The table below lists the volume per atom and density of 18 crystals that contain titanium, as calculated with PET-OMat-S in UPET 0.3.1. The mean atomic mass is taken from the chemical formula and does not depend on the calculations.

```
crystal      structure  volume per atom (Å³)  density (g/cm³)  mean atomic mass (u)
TiTa             P-3m1                18.039             10.5                 114.4
TiNbRu2        Heusler                15.384              9.3                  85.7
TiWN              P3m1                12.258             11.1                  81.9
ZrHf4TiN6         C2/m                11.452             11.3                  78.1
TiGe2             Fddd                16.192              6.6                  64.4
Ti2NiMo        Heusler                14.545              7.1                  62.6
Ti3Ni3SiGe2      P-62m                13.671              6.7                  54.8
Ti2FeCo        Heusler                13.050              6.7                  52.6
TiPdSi2         Pmn2_1                14.538              6.0                  52.6
ZrTi2NbSi4          Pm                15.760              5.2                  49.0
ZrTi2CoSi4          Pm                15.304              4.9                  44.8
Zr2HfTiO8         Pmm2                11.145              6.7                  44.7
BaSrTi2O6         Pmm2                12.938              5.3                  41.7
TiAl              R-3m                16.649              3.7                  37.4
Ti3NbC4          P-43m                13.564              4.4                  35.6
Ti4CN3           Pm-3m                 9.748              5.2                  30.7
TiC           P6_3/mmc                12.171              4.1                  29.9
TiSi3O8          P-4m2                19.028              1.9                  21.7
```

For most pairs of crystals in the table, the one whose mean atomic mass is higher also has the higher density. The comparison between TiPdSi2 and Zr2HfTiO8 departs from this pattern, since TiPdSi2 has the higher mean atomic mass, 52.6 u against 44.7 u, while its density is lower, 6.0 g/cm³ against 6.7 g/cm³. The atoms of TiPdSi2 are heavier than those of Zr2HfTiO8, yet TiPdSi2 is less dense. The reason lies in the volume, since each atom occupies 14.538 Å³ in TiPdSi2 and only 11.145 Å³ in Zr2HfTiO8, and density follows from mass divided by volume per atom. If the crystals that contain nitrogen are taken separately, their 3 values of density average 9.2 g/cm³, whereas the others average 5.9 g/cm³.

It should be kept in mind that these results do not show whether the crystals can all be made, as some are purely theoretical.